Calculations with HSE06@PBE in GPAW 26.7.0 gave band gaps for 16 crystals of space group Cc that contain phosphorus, as tabulated below. Geometries come from an earlier relaxation with PBEsol. The mean atomic mass needs no calculation. It is fixed by the formula.

```
crystal     mean atomic mass (u)  band gap (eV)
ZnP2O6                     24.81          6.876
Al2GaP3                    36.10          2.297
AlGa2P3                    43.23          2.295
Al3AsP2                    36.30          2.199
Al3As2P                    43.63          2.132
Al2AsP                     39.96          2.132
Ga3AsP2                    57.67          2.121
AlInAsP                    61.92          2.018
Ga3P2N                     47.52          1.976
SrLa2P2Cl2                 71.18          1.891
Ga3As2P                    65.00          1.777
AlGaInAs2P                 65.39          1.744
BaPCl                      67.92          1.568
In3AsP2                    80.22          0.960
BaPI                       98.40          0.885
SiGe5P8                    45.64          0.382
```

Band gap is largest for ZnP2O6 (6.876 eV) and smallest for SiGe5P8 (0.382 eV). Mean atomic mass generally runs against band gap: crystals whose band gap is larger mostly have a lower mean atomic mass.

SrLa2P2Cl2 and SiGe5P8 run against this tendency. SrLa2P2Cl2 has the larger band gap, 1.891 eV against 0.382 eV, yet its mean atomic mass is higher: 71.18 u against 45.64 u. Band gap decreases steadily down the group: Al3AsP2 2.199 eV, Ga3AsP2 2.121 eV, In3AsP2 0.960 eV.